**Computed ionisation energy, band gap and electron affinity of selected sheets that contain platinum**

Listed are 6 sheets that contain platinum together with their ionisation energy, band gap and electron affinity. The values were calculated in VASP with PBE. All structures used here were previously relaxed with PBEsol.

```
crystal    ionisation energy (eV)  band gap (eV)  electron affinity (eV)
PtSnSe4                     5.419           0.84                   4.575
PtSnSe3S                    5.407           0.81                   4.601
PtSnSe2S2                   5.409           0.76                   4.650
PtSnSeS3                    5.729           1.00                   4.734
PtSnS4                      6.054           1.26                   4.794
ZrPtSn2S8                   6.445           1.13                   5.313
```

The largest band gap in the table belongs to PtSnS4 (1.26 eV), the smallest to PtSnSe2S2 (0.76 eV). Crystals with a higher ionisation energy tend, on the whole, to have a larger band gap as well. An exception is PtSnSe2S2 compared with PtSnSe3S: its ionisation energy is higher, 5.409 eV against 5.407 eV, yet its band gap, 0.76 eV, is smaller than the 0.81 eV of PtSnSe3S.